## Comparison of band gap and net spin moment per atom across crystals that contain manganese

The values of band gap and net spin moment per atom shown here for 6 crystals that contain manganese come from LDA calculations carried out in GPAW 26.7.0. Before these calculations, all structures had been relaxed using r2SCAN+rVV10.

\begin{tabular}{lrrr}
\hline
crystal & structure & band gap (eV) & net moment per atom (μB) \\
\hline
Mn2P2Se3S3 & R3 & 0.8 & 0.000 \\
MnSb2F12 & P-1 & 1.3 & 0.333 \\
MnSb2S4 & C2/m & 0.4 & 0.714 \\
MnTeS & P-6m2 & 0.0 & 0.840 \\
MnTe2 & P6\_3mc & 0.0 & 0.974 \\
MnPS3 & C2/m & 0.0 & 0.986 \\
\hline
\end{tabular}

The net spin moment per atom is largest for MnPS3 and smallest for Mn2P2Se3S3, at 0.986 μB and 0.000 μB respectively. The band gap and the net spin moment per atom run roughly against each other in this table, in that a larger band gap usually comes with a smaller net spin moment per atom. One exception is MnSb2F12 against Mn2P2Se3S3: MnSb2F12 has the larger band gap (1.3 eV against 0.8 eV), yet its net spin moment per atom is larger, at 0.333 μB compared with 0.000 μB.